Below are 14 films with (110) faces with their surface energy and mean nearest-neighbour distance. Each value was calculated in MACE 0.3.16 with MACE-MPA-0.

| crystal | crystal structure | film | surface energy (J/m²) | mean nearest-neighbour distance (Å) |
|---|---|---|---|---|
| CoNiB(110) | Fmmm | 7.2 Å | 2.9 | 2.031 |
| ZrHfN2(110) | P4/mmm | 4.5 Å | 1.4 | 2.166 |
| CdO(110) | zinc blende | 10.7 Å | 0.7 | 2.184 |
| Ba2YNbO6(110) | Fm-3m | 8.9 Å | 1.2 | 2.184 |
| ZrAlC2(110) | P4/mmm | 9.1 Å | 1.2 | 2.213 |
| CoGe(110) | CsCl type | 8.2 Å | 0.5 | 2.434 |
| TaReTe2S2(110) | Imm2 | 10.2 Å | 0.4 | 2.495 |
| ScVSi4(110) | F222 | 8.4 Å | 1.7 | 2.496 |
| ScTaFe(110) | Fmmm | 6.8 Å | 1.9 | 2.509 |
| WMoSi4(110) | C2/m | 6.0 Å | 2.2 | 2.539 |
| Fe3Sn(110) | Fm-3m | 4.2 Å | 1.2 | 2.548 |
| NbAlRu2(110) | P4/mmm | 6.6 Å | 2.1 | 2.639 |
| MgRh(110) | CsCl type | 6.5 Å | 1.5 | 2.678 |
| ScZrCu2(110) | P4/mmm | 9.0 Å | 1.3 | 2.684 |

In this table, the surface energy says little about the mean nearest-neighbour distance. Among these crystals, the surface energy of CoNiB(110) is highest, at 2.9 J/m². The surface energy of TaReTe2S2(110) is lowest, at 0.4 J/m².